### Calculated net spin moments per atom of crystals that contain cobalt

The net spin moments per atom of 8 crystals that contain cobalt were calculated with VASP 6.6.1 at the r2SCAN level and are collected in the table. Before the calculations, the structures were relaxed using PBEsol. The mean atomic mass is not a calculated result but follows from the formula.

```
crystal            net moment per atom (μB)  mean atomic mass (u)
CoAg (P3m1)                             0.9                  83.4
CoPd (C2/m)                             1.2                  82.7
CoRh (CsCl type)                        1.6                  80.9
CdCoS2 (R3m)                            0.7                  58.9
Fe3Co2Ni7 (P-4m2)                       1.4                  58.0
Mn2CoNi (Pmmm)                          0.3                  56.9
AlCoCu (Fmmm)                           0.4                  49.8
Fe2CoNi3B6 (Amm2)                       0.3                  34.3
```

In most cases a crystal with a larger net spin moment per atom also has a higher mean atomic mass. Compare CoRh and CoAg: 1.6 μB against 0.9 μB for the net spin moment per atom, but 80.9 u against 83.4 u for the mean atomic mass, so the mean atomic mass of CoRh is lower despite its larger net spin moment per atom.